Sheets that contain selenium: calculated electron affinity and effective hole mass

This table lists 14 sheets that contain selenium together with their electron affinity and effective hole mass, each computed with PBE+D3(BJ) as implemented in the unnamed plane-wave code.

| crystal | form | electron affinity (eV) | hole mass (mₑ) |
|---|---|---|---|
| W2SeS3 | 2 layers | 4.121 | 1.025 |
| ZrHf2Se4S2 | 2 layers | 5.167 | 0.184 |
| GaSe | 2 layers | 3.943 | 2.024 |
| Sn3Se2S4 | single layer | 5.175 | 0.452 |
| WMoSe4 | single layer | 3.648 | 0.547 |
| PtSnSe2S2 | 3 layers | 4.884 | 0.320 |
| MoTeSe | 2 layers | 3.514 | 1.312 |
| BiSbTe2Se | single layer | 4.329 | 0.285 |
| MoSe2 | 2 layers | 3.938 | 1.297 |
| ZnCd3Se4 | 3 layers | 4.637 | 0.417 |
| GaInTeSe | 2 layers | 4.261 | 1.692 |
| Bi2Se3 | 2 layers | 5.070 | 0.432 |
| Zr2HfSe6 | single layer | 5.090 | 0.173 |
| SnSeS | single layer | 5.288 | 0.401 |

The effective hole mass and the electron affinity broadly move in opposite directions: where the former is larger, the latter is usually smaller. Comparing Sn3Se2S4 with BiSbTe2Se illustrates a departure from the trend. With an effective hole mass of 0.452 mₑ against 0.285 mₑ, Sn3Se2S4 might be expected to follow the pattern, yet its electron affinity of 5.175 eV is larger than the 4.329 eV found for BiSbTe2Se. Another deviation concerns GaInTeSe and WMoSe4. Although the effective hole mass of GaInTeSe is larger (1.692 mₑ versus 0.547 mₑ), its electron affinity is larger (4.261 eV versus 3.648 eV).